Screening of films that contain phosphorus: work function and density of states near the Fermi level

Calculations with PBEsol in GPAW provided the work function and density of states near the Fermi level of 12 films that contain phosphorus, which are presented in the following table.

```
crystal,crystal structure,film,work function (eV),DOS within 0.2 eV of the Fermi level (states/eV per atom)
RuP(100),Pnma,11.0 Å,5.02,0.72
AlIn2P3(10-10),P-3m1,6.5 Å,4.27,0.12
SnP(100),I4mm,5.7 Å,4.82,0.69
SnP3(10-11),R-3m,5.4 Å,4.10,0.27
NbPSe(001),Immm,12.4 Å,4.95,0.42
TaNbP2(11-20),P-6m2,9.9 Å,4.11,0.50
ZrP2(010),Pnma,7.0 Å,4.46,0.31
ZrNbP(001),Pnma,4.1 Å,3.92,0.81
LuYPCl(11-20),R3m,7.8 Å,3.09,0.52
Ta3Mo3P2N4(10-10),–,"7 Å, P at the surface",5.03,0.58
MoP(11-20),WC type,4.8 Å,4.81,0.41
W3P2C(11-20),–,"10 Å, C at the surface",4.48,0.51
```

Among the crystals in the table, Ta3Mo3P2N4(10-10) has the largest work function, at 5.03 eV, and LuYPCl(11-20) has the smallest work function, at 3.09 eV. For the crystals listed, density of states near the Fermi level and work function appear to be unrelated, at least in any clear way. Although LuYPCl(11-20) and W3P2C(11-20) are close in density of states near the Fermi level, at 0.52 states/eV per atom and 0.51 states/eV per atom, their work function differs markedly, being 3.09 eV and 4.48 eV respectively.